## Films with (110) faces: band gap and electron affinity

So what's in the table: 11 films with (110) faces, with band gap and electron affinity for each, worked out using HSE06@PBE in GPAW. All structures had already been relaxed with r2SCAN before these calculations.

| crystal | crystal structure | film | band gap (eV) | electron affinity (eV) |
|---|---|---|---|---|
| InAgS2(110) | I-42d | 6.3 Å | 2.56 | 4.084 |
| BN(110) | zinc blende | 11.5 Å | 3.96 | 3.609 |
| Cs2NaInCl6(110) | Fm-3m | 11.1 Å | 4.34 | 3.507 |
| NaNO2(110) | Imm2 | 15.2 Å | 4.36 | 2.634 |
| LuPO4(110) | I4_1/amd | 7.2 Å | 6.33 | 2.447 |
| Cs2SnCl6(110) | Fm-3m | 3.7 Å | 4.52 | 3.468 |
| TaAlO4(110) | I4_1md | 4.6 Å | 5.75 | 3.478 |
| TaRhO4(110) | I4_1md | 7.1 Å | 2.09 | 5.502 |
| CaC2(110) | I4/mmm | 10.8 Å | 2.81 | 3.014 |
| MgTe2(110) | Pa-3 | 5.0 Å | 1.76 | 3.699 |
| BSbO4(110) | I4_1/amd | 6.7 Å | 3.29 | 6.152 |

Electron affinity and band gap mostly pull in opposite directions in this table. One exception is Cs2NaInCl6(110) against CaC2(110): Cs2NaInCl6(110) has the larger electron affinity (3.507 eV versus 3.014 eV), but its band gap is larger, 4.34 eV versus 2.81 eV. BSbO4(110) has the largest electron affinity here, 6.152 eV. At the other end is LuPO4(110), with 2.447 eV.